### Crystals that contain magnesium: formation energy and volume per atom

For 14 crystals that contain magnesium, we calculated formation energy and volume per atom with SevenNet-0 in SevenNet. The results are in the table. Unlike the other columns, the mean atomic mass follows directly from the formula.

| crystal | mean atomic mass (u) | formation energy (eV/atom) | volume per atom (Å³) |
|---|---|---|---|
| Mg5ZnO6 (Cmmm) | 24 | −2.5008 | 9.7 |
| MgCdSe2 (R-3m) | 74 | −0.8335 | 22.4 |
| MgSnPbSe3 (P3m1) | 98 | −0.7160 | 26.3 |
| MgZn2Sn3O6 (P3m1) | 51 | −1.3901 | 16.4 |
| MgZn2O3 (C222) | 34 | −1.8597 | 12.4 |
| BaMgFeH6 (F-43m) | 25 | −0.3345 | 10.8 |
| MgZn3O4 (Pmn2_1) | 36 | −1.7719 | 12.4 |
| Mg2HfTiO6 (I4mm) | 37 | −2.8222 | 13.6 |
| MgZnO2 (I4_1/amd) | 30 | −2.0437 | 9.9 |
| Mg5ZnO6 (P-3m1) | 24 | −2.4980 | 9.7 |
| MgZnO2 (P-6m2) | 30 | −2.0473 | 11.6 |
| MgZn4O5 (C2/m) | 37 | −1.6187 | 10.1 |
| K2MgCl4 (I4/mmm) | 35 | −2.0059 | 28.3 |
| MgMnS2 (Cm) | 36 | −0.8769 | 17.8 |

The mean volume per atom is 11.8 Å³ for the 9 crystals that contain oxygen and 21.1 Å³ for the rest. The volume per atom and the mean atomic mass mostly go together: a larger volume per atom usually means a higher mean atomic mass. K2MgCl4 is an exception. Its volume per atom is larger than that of MgZn2Sn3O6 (28.3 Å³ against 16.4 Å³), but its mean atomic mass is lower (35 u against 51 u).

Not all of these crystals may be possible to make. Some are known only from calculations.